**Films with (110) faces, surface energy and electron affinity**

This entry collects 9 films with (110) faces. For each one I list the surface energy and electron affinity, calculated in SIESTA at the AM05 level.

| crystal | crystal structure | film | surface energy (J/m²) | electron affinity (eV) |
|---|---|---|---|---|
| InN(110) | zinc blende | 8.9 Å | 1.4 | 4.6 |
| YSc2N3(110) | I4/mmm | 6.9 Å | 1.1 | 2.8 |
| GaAs(110) | zinc blende | 22.0 Å | 0.7 | 4.0 |
| Ba2PtH6(110) | Cmce | 8.2 Å | 0.5 | 1.3 |
| ZnSnSb2(110) | I-42d | 8.8 Å | 0.5 | 4.3 |
| NaBr(110) | rock salt | 8.4 Å | 0.3 | 1.8 |
| ZnCl2(110) | I-42d | 10.3 Å | 0.3 | 3.8 |
| RbNaHI(110) | P4mm | 9.2 Å | 0.1 | 0.8 |
| Li2ClF(110) | P4/mmm | 16.5 Å | -0.2 | 0.8 |

As a rough rule, a larger electron affinity comes with a higher surface energy in these crystals. One exception is ZnSnSb2(110): its electron affinity is larger than that of YSc2N3(110) (4.3 eV against 2.8 eV), yet its surface energy is lower (0.5 J/m² against 1.1 J/m²). There is one more case of this kind. Although the electron affinity of ZnCl2(110) (3.8 eV) is larger than that of Ba2PtH6(110) (1.3 eV), the surface energy of ZnCl2(110) is lower, 0.3 J/m² compared with 0.5 J/m² for Ba2PtH6(110).